## Volume per atom, band gap and effective hole mass of crystals that contain phosphorus from calculation

Calculations with r2SCAN in VASP supply the volume per atom, band gap and effective hole mass of the 9 crystals that contain phosphorus gathered in the following table.

```
crystal,volume per atom (Å³),band gap (eV),hole mass (mₑ)
In2AsP (P-4m2),27.1,0.52,0.102
SrCa3Zn2P4 (Amm2),27.0,0.70,0.433
AlIn4As4P (Cm),26.6,0.63,0.115
AlIn5As3P3 (Cm),26.1,0.76,0.144
Al2In4As3P3 (Cm),25.1,1.13,0.192
Ca2SiSnP4 (I-4),24.1,1.68,0.470
Al12SbAs2P9 (Cm),21.5,1.26,0.349
AlB4P4N (R3m),11.6,1.38,0.400
Al2B4PN5 (C222),8.3,2.51,0.675
```

A larger band gap is, for the most part, accompanied by a smaller volume per atom. Against this tendency, SrCa3Zn2P4 has a larger band gap than AlIn4As4P (0.70 eV against 0.63 eV) but a larger volume per atom (27.0 Å³ against 26.6 Å³).

These calculations leave open whether all of the crystals can be made. Some of them exist only on paper.